## Effective hole mass and mean nearest-neighbour distance of crystals that contain lanthanum from calculation

This table holds calculated values, not measured ones: the effective hole mass and mean nearest-neighbour distance of 10 crystals that contain lanthanum, obtained with r2SCAN in VASP 6.6.1.

| crystal | structure | hole mass (mₑ) | mean nearest-neighbour distance (Å) |
|---|---|---|---|
| LaAgSe2 | P2_12_12_1 | 0.731 | 2.7804 |
| LaScO3 | cubic perovskite | 0.746 | 2.1953 |
| La2Sc8AlInN12 | C2/m | 0.514 | 2.1812 |
| KLaZrSnO6 | P-42_1m | 1.397 | 2.1766 |
| LaLuYScO6 | R3 | 1.379 | 2.1764 |
| LaYSc2O6 | P4/mmm | 0.728 | 2.1701 |
| La2TaAlO7 | Cmmm | 1.410 | 2.1148 |
| La2ScAl3O9 | P-3m1 | 0.804 | 2.0091 |
| LaY2AlO6 | Pmn2_1 | 2.199 | 1.9849 |
| LaB2BrO4 | P-1 | 1.571 | 1.6861 |

The mean nearest-neighbour distance ranges from 1.6861 Å for LaB2BrO4 to 2.7804 Å for LaAgSe2. As a tendency, the mean nearest-neighbour distance falls as the effective hole mass rises in this table. Compare LaAgSe2 with La2Sc8AlInN12. Although LaAgSe2 has the larger effective hole mass, 0.731 mₑ against 0.514 mₑ, its mean nearest-neighbour distance of 2.7804 Å is larger than that of La2Sc8AlInN12, 2.1812 Å. Compare LaAgSe2 with LaYSc2O6. With 0.731 mₑ and 0.728 mₑ, the two are almost alike in effective hole mass, yet the mean nearest-neighbour distance is 2.7804 Å for LaAgSe2 and 2.1701 Å for LaYSc2O6.

Whether all of these crystals can be made is not something these calculations reveal, and some exist only on paper.